Calculations with LDA in VASP 6.6.1 provided the change in volume per atom, distance to the site's neighbours and density of states near the Fermi level of 12 point defects in crystals that contain lithium, which are listed in the table below.

```
crystal,crystal structure,defect,change in volume (%),mean distance to neighbours (Å),DOS within 0.4 eV of the Fermi level (states/eV per atom)
Li4HgRh2Si,R3m,"In-doped, cell of 32 atoms",2.8,2.6644,0.36
LiZrSiP,P4/nmm,"Cd-doped, cell of 32 atoms",1.6,2.5630,0.23
Li2AlAg,F-43m,"Zn-doped, cell of 32 atoms",-0.3,2.6403,0.33
LiInO,Cmmm,"Mg-doped, −0.8% biaxial strain in the (110) plane, cell of 24 atoms",-0.6,1.9102,0.16
LiHg3,P6_3/mmc,"Ni-doped, cell of 24 atoms",-1.9,2.9621,0.31
LiAlPI,R3m,"Zn-doped, cell of 28 atoms",1.1,2.3249,0.20
Li4Mg3Cd,R-3m,8.33% Au,-2.0,2.9451,0.36
Li5ScTeN2,P4/mmm,"Co-doped, cell of 36 atoms",-1.3,1.8612,0.18
LiAg7,Fm-3m,3.57% In,0.8,2.8444,0.27
LiInTeO,Pmm2,"Sn-doped, cell of 32 atoms",0.4,2.2464,0.18
Li,hcp,"Mg-doped, cell of 48 atoms",0.0,3.0030,0.46
LiCd,Fd-3m,"Ga-doped, cell of 32 atoms",0.2,2.7888,0.30
```

In general, a higher density of states near the Fermi level goes with a larger distance to the site's neighbours, although the trend is not strict. Zn-doped Li2AlAg and LiAg7 with 3.57% In run against this tendency. Zn-doped Li2AlAg has the higher density of states near the Fermi level of the two (0.33 states/eV per atom and 0.27 states/eV per atom), while its distance to the site's neighbours is smaller (2.6403 Å and 2.8444 Å). With 0.46 states/eV per atom, the density of states near the Fermi level of Mg-doped Li is the highest in the table. That of Mg-doped LiInO, 0.16 states/eV per atom, is the lowest.